So we have 12 point defects in crystals that contain carbon. For each, the table shows the density of states near the Fermi level, maximum shift of a host atom and defect formation energy, calculated with PBEsol. The code was Quantum ESPRESSO.

```
crystal	crystal structure	defect	DOS within 0.4 eV of the Fermi level (states/eV per atom)	max. shift of a host atom (Å)	defect formation energy (eV)
ZrHfC2	R-3m	Hf vacancy, cell of 31 atoms	0.29	0.091	10.0
ZrHfCN	P3m1	Zr vacancy, cell of 35 atoms	0.31	0.135	6.6
WMo2C3	P-6m2	W vacancy, cell of 23 atoms	0.30	0.087	6.3
NbSi2C3	P3m1	Si vacancy (site 2 of 2), cell of 23 atoms	0.27	0.210	5.3
Ti3CN2	P-3m1	Ti vacancy (next to 6 N), cell of 23 atoms	0.24	0.073	4.5
TiNbCN	P4/mmm	Ti vacancy, cell of 31 atoms	0.37	0.064	4.3
NbMoCN	P3m1	Nb vacancy, cell of 35 atoms	0.31	0.087	2.4
TaNbC2	P-6m2	C vacancy (next to 3 Nb and 2 Ta), cell of 31 atoms	0.40	0.116	1.6
V2C	CdI2 type	C vacancy, cell of 26 atoms	0.74	0.068	1.0
HfTiCN	R3m	C vacancy (next to 6 Ti), cell of 31 atoms	0.28	0.119	1.0
Si4GeC3	P-43m	Ge-on-Si antisite, cell of 32 atoms	0.11	0.081	0.8
W2C	Pbcn	O interstitial, cell of 25 atoms	0.46	0.424	0.2
```

For the maximum shift of a host atom, the two ends are the O interstitial in W2C at 0.424 Å and the Ti vacancy in TiNbCN at 0.064 Å. Compare the maximum shift of a host atom with the defect formation energy. There's no clear pattern in this table. The defects are neutral. Their energies are for atoms exchanged with the pure elements.